# Calculated maximum atomic spin moment and density of states near the Fermi level of crystals that contain nickel

In the table, 13 crystals that contain nickel appear with their maximum atomic spin moment and density of states near the Fermi level. Each value was calculated with PBE in VASP.

| crystal | max. spin moment of an atom (μB) | DOS within 0.2 eV of the Fermi level (states/eV per atom) |
|---|---|---|
| FeNi3Si2 (P-3m1) | 1.019 | 0.573 |
| FeNi2 (I4/mmm) | 2.645 | 0.824 |
| Ni5Cu3 (I4/mmm) | 0.430 | 1.229 |
| MnFe2Ni3 (P2/m) | 3.269 | 0.728 |
| Fe3Ni2 (Immm) | 2.618 | 0.860 |
| Ni5B (I4/mmm) | 0.457 | 1.003 |
| FeNi3Pt (I4mm) | 2.755 | 1.314 |
| CoNiW2 (P4/mmm) | 0.826 | 1.173 |
| Co2NiIrGe2 (P-4m2) | 1.303 | 1.149 |
| Mn3NiN (Pm-3m) | 2.747 | 0.785 |
| MnNi4PdPt2 (Pmm2) | 3.474 | 1.331 |
| CdNiS2 (R3m) | 0.815 | 0.697 |
| ZnCd2NiSe4 (Pm) | 1.063 | 0.435 |

The maximum atomic spin moment was largest for MnNi4PdPt2 and smallest for Ni5Cu3, with values of 3.474 μB and 0.430 μB. Knowing the density of states near the Fermi level of a crystal in this set did not tell us much about its maximum atomic spin moment. We split the table into the 3 crystals that contain manganese and the others. The mean maximum atomic spin moment was 3.163 μB for the first group and 1.393 μB for the second.